## Calculated formation energy, Young's modulus and bulk modulus for crystals of space group Amm2

The values in the following table are formation energy, Young's modulus and bulk modulus for 10 crystals of space group Amm2, all computed with SevenNet-0 in SevenNet 0.13.0. Some of these crystals exist only on paper, and calculations of this kind cannot show whether all of them can be made.

```
crystal,formation energy (eV/atom),Young's modulus (GPa),bulk modulus (GPa)
Ga3InSbAs3,-0.26,52.8,47.7
Li2TaNbO6,-2.50,52.9,63.7
Sr5CaGeSnO2,-1.51,57.6,44.0
Ta3WMo2,-0.20,99.0,229.8
HfTiSi4,-0.59,121.5,130.8
Ti3Co2NiGe3,-0.67,126.0,158.8
MnFeNi9Pt,-0.04,159.7,195.2
Hf3Co2RuB3,-0.70,179.5,210.9
Hf5TaN6,-1.66,296.1,298.3
Ta2VN3,-0.97,343.3,317.4
```

There is a tendency for bulk modulus and Young's modulus to go up together, with some exceptions. For Ta3WMo2 and Ti3Co2NiGe3 the order is different: Ta3WMo2 has the higher bulk modulus (229.8 GPa versus 158.8 GPa), while its Young's modulus (99.0 GPa) is lower than that of Ti3Co2NiGe3 (126.0 GPa). The highest Young's modulus in the table belongs to Ta2VN3 (343.3 GPa), the lowest to Ga3InSbAs3 (52.8 GPa).